Calculated density and formation energy of crystals that contain tin

Listed here are density and formation energy for 13 crystals that contain tin. They were obtained from calculations with GPAW at the LDA level. Mean atomic masses in the table are derived from the formulae, not from the calculations.

| crystal | density (g/cm³) | mean atomic mass (u) | formation energy (eV/atom) |
|---|---|---|---|
| GeSn2C (R3m) | 6.33 | 81 | 0.6658 |
| SiSnC2 (P3m1) | 5.55 | 43 | 0.4128 |
| Si3Ge5Sn3C (P3m1) | 5.11 | 68 | 0.2695 |
| Ti2GeSnC2 (P3m1) | 5.42 | 52 | 0.2241 |
| Si7Sn (Amm2) | 3.08 | 39 | 0.0742 |
| MnGaSn (P4/nmm) | 8.32 | 81 | -0.0181 |
| KSnBi (P6_3mc) | 5.69 | 122 | -0.2950 |
| CdCu2SnS4 (I-42m) | 5.03 | 61 | -0.5184 |
| LaYSn6 (Fm-3m) | 7.81 | 118 | -0.5745 |
| K2Sn2Se5 (C2/c) | 4.69 | 79 | -0.7217 |
| SnO2 (Pbcn) | 7.25 | 50 | -2.0299 |
| ZrSnPb2O6 (P4mm) | 8.83 | 72 | -2.2639 |
| SnSiO4 (C2) | 3.40 | 35 | -2.2680 |

Sorting the crystals by mean atomic mass gives no systematic ordering of the formation energy. Of the crystals listed, GeSn2C has the highest formation energy, at 0.6658 eV/atom, and SnSiO4 the lowest, at -2.2680 eV/atom.